Results for point defects in crystals that contain silicon: maximum atomic spin moment and gap between filled and empty levels

Calculations with HSE06 in VASP 6.6.1 gave the maximum atomic spin moment and gap between filled and empty levels of 9 point defects in crystals that contain silicon, which are listed in the table. The geometries came from an earlier relaxation with r2SCAN.

```json
[
  {"crystal": "Si2GeSn", "crystal structure": "P3m1", "defect": "Si vacancy (next to 1 Ge and 3 Sn), cell of 35 atoms", "max. spin moment of an atom (μB)": 0.002, "gap between filled and empty levels (eV)": 0.0},
  {"crystal": "Ba3Si4", "crystal structure": "P4_2/mnm", "defect": "Cs-doped, cell of 28 atoms", "max. spin moment of an atom (μB)": 0.050, "gap between filled and empty levels (eV)": 0.0},
  {"crystal": "Mg2SiSnO6", "crystal structure": "R3", "defect": "Al-doped, cell of 70 atoms", "max. spin moment of an atom (μB)": 0.089, "gap between filled and empty levels (eV)": 0.4},
  {"crystal": "Cd2SiGeO6", "crystal structure": "R3", "defect": "Ga-doped, cell of 40 atoms", "max. spin moment of an atom (μB)": 0.106, "gap between filled and empty levels (eV)": 0.0},
  {"crystal": "TiSiO4", "crystal structure": "F-43m", "defect": "Al-doped, cell of 24 atoms", "max. spin moment of an atom (μB)": 0.130, "gap between filled and empty levels (eV)": 0.0},
  {"crystal": "CdAg2SiS4", "crystal structure": "Pmn2_1", "defect": "As-doped, cell of 32 atoms", "max. spin moment of an atom (μB)": 0.311, "gap between filled and empty levels (eV)": 0.9},
  {"crystal": "BeSiN2", "crystal structure": "Pna2_1", "defect": "In-doped, cell of 32 atoms", "max. spin moment of an atom (μB)": 0.329, "gap between filled and empty levels (eV)": 0.3},
  {"crystal": "SiGe5N8", "crystal structure": "I-4", "defect": "In-doped, cell of 28 atoms", "max. spin moment of an atom (μB)": 0.489, "gap between filled and empty levels (eV)": 1.1},
  {"crystal": "ZnSiO3", "crystal structure": "R-3", "defect": "Ag-doped, cell of 40 atoms", "max. spin moment of an atom (μB)": 0.545, "gap between filled and empty levels (eV)": 1.4}
]
```

Crystals with a larger maximum atomic spin moment mostly had a larger gap between filled and empty levels as well. Al-doped TiSiO4 and Al-doped Mg2SiSnO6 went against this tendency. Al-doped TiSiO4 had the larger maximum atomic spin moment (0.130 μB against 0.089 μB), yet its gap between filled and empty levels (0.0 eV) was smaller than that of Al-doped Mg2SiSnO6 (0.4 eV).